Crystals of four elements: formation energy, volume per atom and density

Calculated formation energy, volume per atom and density are given for 10 crystals of four elements. The calculations used PBE and were run in VASP 6.6.1.

| crystal | structure | formation energy (eV/atom) | volume per atom (Å³) | density (g/cm³) |
|---|---|---|---|---|
| HfTiPb2O6 | Amm2 | -2.45 | 13.91 | 8.791 |
| Sr2HfPbO6 | P4/m | -2.53 | 14.59 | 7.479 |
| Y2HfSiO7 | Cm | -3.38 | 14.81 | 5.058 |
| Sr2SnPbO6 | P4/mmm | -1.87 | 14.83 | 6.685 |
| BaCaZr2O6 | P4mm | -3.23 | 14.84 | 5.100 |
| Mn2CuAgAs2 | P2_1/m | 0.00 | 16.08 | 7.422 |
| HfAg2WS6 | R3 | -0.50 | 20.56 | 6.223 |
| ZnGeSeS | Pmm2 | -0.35 | 21.36 | 4.840 |
| AlGa3InSb5 | Imm2 | -0.14 | 31.35 | 5.084 |
| GeSb2Te3S | Imm2 | -0.01 | 31.35 | 5.532 |

Crystals with a higher formation energy tend to have a larger volume per atom as well, though not in every case. A counterexample is HfTiPb2O6 against Y2HfSiO7: its formation energy is higher (-2.45 eV/atom against -3.38 eV/atom), but its volume per atom of 13.91 Å³ is smaller than the 14.81 Å³ of Y2HfSiO7. Averaged over the 5 crystals that contain oxygen, the volume per atom is 14.60 Å³, against 24.14 Å³ for the remaining crystals.